We calculated the formation energy and volume per atom for 11 crystals that contain oxygen with SevenNet-0+D3(BJ) in SevenNet 0.13.0. The results are given in the table. The mean atomic mass in the table was not a result of the calculations but followed directly from the formula.

| crystal | mean atomic mass (u) | formation energy (eV/atom) | volume per atom (Å³) |
|---|---|---|---|
| ScAlGa2O6 (C2/m) | 31 | −2.52 | 10.24 |
| HfTi2SiO8 (C2/m) | 36 | −3.09 | 10.25 |
| ZrHf3O8 (P-42m) | 63 | −3.56 | 11.13 |
| KLaTi2O6 (P4/mmm) | 37 | −3.18 | 11.97 |
| Li2SiGeO5 (Cc) | 22 | −2.32 | 12.01 |
| MgZn4CdO6 (C2) | 41 | −1.60 | 12.79 |
| HfTiPb2O6 (P2_1/c) | 74 | −2.53 | 13.06 |
| CO2 (Pnma) | 15 | −1.36 | 13.78 |
| Ba3SrZr4O12 (Im-3m) | 53 | −3.34 | 15.01 |
| Ba2LaTaO6 (R-3) | 69 | −3.22 | 16.29 |
| SiGeO4 (P-6m2) | 27 | −2.18 | 19.02 |

The highest formation energy in the table belonged to CO2, at −1.36 eV/atom, while ZrHf3O8 had the lowest formation energy, at −3.56 eV/atom. Crystals with a higher mean atomic mass mostly had a lower formation energy, though the tendency was not strict. One exception was MgZn4CdO6. Its mean atomic mass of 41 u was higher than the 31 u of ScAlGa2O6, but its formation energy of −1.60 eV/atom was higher than the −2.52 eV/atom of ScAlGa2O6.